Computed surface energy and mean nearest-neighbour distance for a set of films that contain nickel

The table below lists the surface energy and mean nearest-neighbour distance of 16 films that contain nickel. All values were calculated with CHGNet 0.3.0 in the chgnet package.

```
crystal,crystal structure,film,surface energy (J/m²),mean nearest-neighbour distance (Å)
Hf2NiCu(010),Amm2,8.1 Å,1.4,2.570
CoNiPt(11-20),P3m1,3.9 Å,1.6,2.435
CoNiAs2(001),Pnnm,7.2 Å,0.8,2.326
FeNiB2(110),Amm2,5.2 Å,1.2,1.932
FeNi(100),P4/nmm,3.7 Å,2.0,2.411
NiPtGe2(010),Pmn2_1,11.2 Å,0.9,2.439
NiRu(11-20),R-3m,5.2 Å,1.9,2.477
NiPtSi2(100),Pmn2_1,7.0 Å,0.9,2.326
MnFeCoNi(110),P4mm,4.1 Å,1.2,2.363
Ni3IrSi2Ge2(100),I4mm,4.6 Å,0.5,2.394
CoNiF4(010),Cmmm,10.0 Å,0.4,2.007
NiPt(11-20),R-3m,5.4 Å,1.5,2.519
CoNiIrSi6(100),Imm2,7.6 Å,0.8,2.291
CoNiGe2(010),Pmn2_1,10.5 Å,1.3,2.353
CoNi(001),Fd-3m,6.9 Å,1.8,2.426
Mn2CoNi(110),P4/mmm,4.0 Å,1.3,2.395
```

In this table, a higher surface energy mostly goes along with a larger mean nearest-neighbour distance. This does not hold for FeNiB2(110) and Ni3IrSi2Ge2(100). Although FeNiB2(110) has the higher surface energy of the two (1.2 J/m² against 0.5 J/m²), its mean nearest-neighbour distance is smaller, at 1.932 Å against 2.394 Å. The comparison of FeNi(100) with Hf2NiCu(010) gives a further exception. Although FeNi(100) reaches a higher surface energy of 2.0 J/m², compared with 1.4 J/m² for Hf2NiCu(010), its mean nearest-neighbour distance (2.411 Å) is smaller than that of Hf2NiCu(010) (2.570 Å). The surface energy ranges from 0.4 J/m² for CoNiF4(010) to 2.0 J/m² for FeNi(100).